### Computed surface energy and mean nearest-neighbour distance of films with (110) faces

The table below lists 13 films with (110) faces with their surface energy and mean nearest-neighbour distance. All of these values come from MACE-MPA-0 calculations run in MACE.

| crystal | crystal structure | film | surface energy (J/m²) | mean nearest-neighbour distance (Å) |
|---|---|---|---|---|
| Nb(110) | bcc | 9.3 Å | 2.0 | 2.87 |
| Ta(110) | bcc | 7.0 Å | 2.2 | 2.84 |
| Ti(110) | fcc | 5.7 Å | 1.8 | 2.69 |
| AlSb(110) | zinc blende | 17.5 Å | 0.5 | 2.67 |
| Fe2Ni3Pt(110) | P4/mmm | 5.4 Å | 2.2 | 2.49 |
| NiPtRu2(110) | P4mm | 3.8 Å | 2.3 | 2.49 |
| MnCoSb(110) | half-Heusler | 8.2 Å | 1.1 | 2.48 |
| Cr(110) | bcc | 16.1 Å | 3.1 | 2.45 |
| Cr3Si(110) | Fm-3m | 6.0 Å | 2.5 | 2.45 |
| CoPdSiGe(110) | P4mm | 7.0 Å | 0.7 | 2.37 |
| ZnO(110) | rock salt | 9.1 Å | 1.4 | 2.08 |
| RuO2(110) | rutile | 12.6 Å | 1.1 | 1.95 |
| MgO(110) | zinc blende | 4.9 Å | 1.4 | 1.93 |

Sorting by surface energy tells you little about the mean nearest-neighbour distance. The two don't follow each other in any obvious way in this set. The mean nearest-neighbour distance is largest for Nb(110) (2.87 Å) and smallest for MgO(110) (1.93 Å).